Calculations with PBE+D3(BJ) in VASP 6.6.1 supplied the change in volume per atom, maximum atomic spin moment, gap between filled and empty levels and distance to the site's neighbours shown for the 12 point defects in crystals that contain bromine in this table.

```
crystal    crystal structure                                                                defect  change in volume (%)  max. spin moment of an atom (μB)  gap between filled and empty levels (eV)  mean distance to neighbours (Å)
BeBr2                   Ibam                                            Sb-doped, cell of 30 atoms                  8.62                              0.33                                      0.88                            2.834
BiBr3                  P-31m                                                              8.33% Te                 −0.57                              0.44                                      0.58                            3.039
MgCdI2Br2               Pmm2                                                              12.5% Te                  0.67                              0.42                                      0.55                            2.761
TiBr4                   C2/c                                                               4.17% S                 −0.70                              0.41                                      0.51                            2.195
CdHgBr4                P-4m2  Se-doped, +0.75% biaxial strain in the (001) plane, cell of 24 atoms                 −1.18                              0.48                                      0.24                            2.562
PdBr2                   C2/c                                                              4.17% Te                 −0.10                              0.31                                      0.20                            2.521
SbBr3                   C2/m                                            Te-doped, cell of 32 atoms                 −0.07                              0.41                                      0.20                            2.949
HgIBr                  P-4m2                                                              12.5% Te                 −0.13                              0.36                                      0.16                            2.712
NbSeSBr2                C2/m                                            Sb-doped, cell of 30 atoms                  1.75                              0.32                                      0.16                            2.532
BiSBr                   Pnma                                            Sn-doped, cell of 24 atoms                 −0.09                              0.25                                      0.13                            2.747
AuBr                P4_2/ncm                     6.25% Cd, +1.2% biaxial strain in the (001) plane                  1.54                              0.20                                      0.00                            2.877
NiBr2                   R-3m                                                              8.33% In                  1.79                              1.35                                      0.00                            2.684
```

Within this table there is no discernible connection between the gap between filled and empty levels and the change in volume per atom. Of the crystals in the table, Sb-doped BeBr2 has the largest change in volume per atom, at 8.62 %, and Se-doped CdHgBr4 has the smallest, at −1.18 %.